Table of work function and density of states near the Fermi level for films that contain aluminium

The table below lists the work function and density of states near the Fermi level of 10 films that contain aluminium, which I calculated with WC in GPAW 26.7.0. All calculations used structures that had previously been relaxed with PBE.

| crystal | crystal structure | film | work function (eV) | DOS within 0.2 eV of the Fermi level (states/eV per atom) |
|---|---|---|---|---|
| Ti5Al3Ge2(110) | – | 10 Å, Ge at the surface | 3.713 | 0.806 |
| Al2CoRh(110) | P4/mmm | 8.3 Å | 4.925 | 0.528 |
| AlInSbAs(11-20) | R3m | 7.9 Å | 3.953 | 0.268 |
| Al5Cd(001) | P2/m | 14.4 Å | 4.048 | 0.406 |
| Al3Ag(100) | – | 10 Å, Al at the surface | 4.118 | 0.346 |
| Al4CoRh(11-20) | R-3m | 8.1 Å | 4.510 | 0.469 |
| AlWBi(100) | I4mm | 8.8 Å | 3.902 | 0.554 |
| TiAl(110) | – | 10 Å, Al at the surface | 4.072 | 0.909 |
| Al2Cu(101) | I4/mcm | 3.8 Å | 4.486 | 0.505 |
| AlCo(001) | P2_13 | 6.9 Å | 4.540 | 1.199 |

The densities of states near the Fermi level show no clear dependence on the work functions in this table. The work function of Al5Cd(001) (4.048 eV) is close to that of TiAl(110) (4.072 eV), whereas the density of states near the Fermi level is 0.406 states/eV per atom for Al5Cd(001) and 0.909 states/eV per atom for TiAl(110). The density of states near the Fermi level ranges from 0.268 states/eV per atom for AlInSbAs(11-20) to 1.199 states/eV per atom for AlCo(001).